Table of band gaps for crystals of three elements

The following entries cover 10 crystals of three elements. Their band gaps are calculated values, obtained with LDA in GPAW. The geometries were taken from an earlier relaxation with PBE. The mean atomic mass is not a calculated result but follows directly from the formula.

```
crystal   structure  band gap (eV)  mean atomic mass (u)
In2SbAs        P3m1            0.0                   107
Ti2SnO6        C222            3.3                    34
ZnSnO3          R3c            1.0                    46
TaIrSi2      Pmn2_1            0.0                   107
V3In3N8         P-6            0.2                    44
ZrTiSi2        Cmmm            0.0                    49
Rb6Br4O        R-3c            1.3                    77
CsAlO2        Fd-3m            4.1                    48
Ga3BiAs2      I-4m2            0.0                    95
MgTiO3          R3c            3.4                    24
```

Crystals with a larger band gap tend to have a lower mean atomic mass, although the relation is not strict. The tendency does not hold for Rb6Br4O and V3In3N8. With a band gap of 1.3 eV, Rb6Br4O exceeds V3In3N8 (0.2 eV), while its mean atomic mass of 77 u is higher than the 44 u of V3In3N8.